Calculations with WC in GPAW provide the minimum direct gap and density of the 15 crystals that contain tellurium shown in the table below.

| crystal | structure | minimum direct gap (eV) | density (g/cm³) |
|---|---|---|---|
| ZnTe | P6_422 | 0.5 | 6.398 |
| HgPbTe2 | P6_3mc | 0.5 | 6.934 |
| BaBeTe2 | R-3m | 0.9 | 5.702 |
| GaAgTe2 | I-42d | 0.3 | 6.029 |
| ZnCdHgTe3 | Imm2 | 0.2 | 6.590 |
| AlInHgTe2S2 | C2 | 0.7 | 5.512 |
| SrAg2Te2 | P-3m1 | 0.8 | 6.623 |
| Ga2TeS2 | I4_1md | 2.1 | 4.329 |
| Pb2TeSe | P3m1 | 0.8 | 6.703 |
| Pb3TeSeS | P3m1 | 0.3 | 8.230 |
| KNaTe | Pnma | 2.0 | 3.157 |
| CdTe | wurtzite | 0.7 | 5.871 |
| PbTe | rock salt | 0.6 | 8.359 |
| Rb2TeBr6 | Fm-3m | 2.1 | 4.168 |
| CaAlInTe2S2 | C2 | 2.2 | 3.979 |

Of the crystals listed, PbTe has the highest density, at 8.359 g/cm³, and KNaTe the lowest density, at 3.157 g/cm³. The density and the minimum direct gap move in opposite directions in most cases, though not in every pair of crystals. PbTe departs from this trend. Its density is higher than that of ZnCdHgTe3 (8.359 g/cm³ against 6.590 g/cm³), yet its minimum direct gap is larger (0.6 eV against 0.2 eV). A similar exception is presented by Pb2TeSe and GaAgTe2. Of the two, Pb2TeSe has the higher density (6.703 g/cm³ and 6.029 g/cm³, respectively), while its minimum direct gap of 0.8 eV is nonetheless larger than the value of 0.3 eV obtained for GaAgTe2. The 4 crystals that contain lead have a mean density of 7.556 g/cm³, compared with 5.305 g/cm³ for the remainder. It should be borne in mind that such calculations cannot show whether every one of these crystals can be synthesised. Some are known only on paper.